**Refractive index and minimum direct gap for a set of crystals of three elements**

For 8 crystals of three elements, the refractive index and minimum direct gap were computed with HLE16, using VASP. The results are given in the table. Before these calculations, the structures were relaxed with a different method, r2SCAN.

```
crystal          long-wavelength refractive index  minimum direct gap (eV)
ZnGeP2 (I-42d)                                3.0                      1.8
LaTaO4 (Cmc2_1)                               2.4                      2.0
AlAgSe2 (I-42d)                               2.2                      2.5
GaIn3O6 (R3)                                  2.0                      2.5
YIn3O6 (R3)                                   2.0                      3.2
ScIn3O6 (R3)                                  2.0                      3.3
LuTaO4 (Cmc2_1)                               2.1                      3.7
SiC2N4 (Pn-3m)                                1.5                      4.8
```

Crystals with a larger minimum direct gap mostly have a lower refractive index, though this is a tendency and not a strict rule. The trend does not hold for LuTaO4 and GaIn3O6. The minimum direct gap is 3.7 eV for LuTaO4 and 2.5 eV for GaIn3O6, while the refractive index is 2.1 and 2.0 respectively, so the refractive index of LuTaO4 is higher. Of all the crystals listed, ZnGeP2 has the highest refractive index, at 3.0. The lowest value belongs to SiC2N4, at 1.5.